Calculations with PBEsol in GPAW gave the density, Fermi velocity and lattice parameter a of the 6 crystals of the CdI2 type that contain silicon shown below. The column of mean atomic mass derives from composition alone.

<table>
<tr><th>crystal</th><th>density (g/cm³)</th><th>mean Fermi velocity (×10⁵ m/s)</th><th>a (Å)</th><th>mean atomic mass (u)</th></tr>
<tr><td>GaSi2</td><td>4.5</td><td>12.611</td><td>2.735</td><td>42</td></tr>
<tr><td>NiSi2</td><td>5.1</td><td>9.638</td><td>2.859</td><td>38</td></tr>
<tr><td>MgSi2</td><td>2.3</td><td>8.754</td><td>3.687</td><td>27</td></tr>
<tr><td>LiSi2</td><td>1.9</td><td>5.617</td><td>3.795</td><td>21</td></tr>
<tr><td>CaSi2</td><td>2.5</td><td>6.471</td><td>3.880</td><td>32</td></tr>
<tr><td>SrSi2</td><td>3.5</td><td>6.231</td><td>3.966</td><td>48</td></tr>
</table>

SrSi2 shows the largest lattice parameter a of the set, 3.966 Å, and GaSi2 the smallest, 2.735 Å. Crystals with a larger lattice parameter a tend to have a lower Fermi velocity. An exception is CaSi2. With a larger lattice parameter a than LiSi2 (3.880 Å and 3.795 Å), it has the higher Fermi velocity (6.471 ×10⁵ m/s and 5.617 ×10⁵ m/s). In the series MgSi2 3.687 Å, CaSi2 3.880 Å, SrSi2 3.966 Å, only one element changes, moving down its group, and the lattice parameter a increases each time.